### A table of mean nearest-neighbour distance and density for crystals that contain phosphorus

The values in the table below are the mean nearest-neighbour distance and density of 14 crystals that contain phosphorus, calculated with LDA using SIESTA. The mean atomic mass in the table is not a result of the calculations but follows directly from the formula.

\begin{tabular}{lrrrr}
\hline
crystal & structure & mean nearest-neighbour distance (Å) & mean atomic mass (u) & density (g/cm³) \\
\hline
Ca3P2 & P-3m1 & 2.8526 & 36.44 & 2.509 \\
Ga4PN3 & P-6m2 & 1.9627 & 43.99 & 4.363 \\
Ga2AsP & P3m1 & 2.3772 & 61.34 & 4.836 \\
NiSi3P4 & I-42m & 2.1818 & 33.36 & 3.238 \\
Ga2In2SbP3 & Amm2 & 2.4521 & 72.97 & 4.951 \\
ScPO4 & I4\_1/amd & 1.6359 & 23.32 & 3.842 \\
Li2P3 & C2/m & 2.2735 & 21.36 & 1.956 \\
In5SbAs2P2 & R3m & 2.5931 & 90.77 & 5.399 \\
SiPbP2 & I-42d & 2.4111 & 74.31 & 5.738 \\
MgCd2AsP & P3m1 & 2.6685 & 71.00 & 5.766 \\
Ga4As3P & P-43m & 2.3952 & 66.83 & 5.105 \\
Al4B3P7 & Cm & 2.1008 & 25.51 & 2.634 \\
ZnGeAsP & I2\_12\_12\_1 & 2.3678 & 60.98 & 4.838 \\
CdP4 & P2\_1/c & 2.2728 & 47.26 & 3.975 \\
\hline
\end{tabular}

No crystal in the table has a mean nearest-neighbour distance above that of Ca3P2, which is 2.8526 Å, or below that of ScPO4, which is 1.6359 Å. The mean atomic mass follows the mean nearest-neighbour distance fairly well, in the sense that crystals whose mean nearest-neighbour distance is larger mostly have a higher mean atomic mass too.

An example that does not follow the pattern is Ca3P2, whose mean nearest-neighbour distance of 2.8526 Å exceeds the 2.3952 Å of Ga4As3P, while the mean atomic mass of Ca3P2 (36.44 u) is lower than that of Ga4As3P (66.83 u). The same happens with Li2P3 and Ga4PN3. At 2.2735 Å, Li2P3 has a larger mean nearest-neighbour distance than Ga4PN3 (1.9627 Å), but its mean atomic mass (21.36 u) is still lower than that of Ga4PN3 (43.99 u). With LDA, volumes usually come out slightly smaller than measured, which makes the densities slightly too high.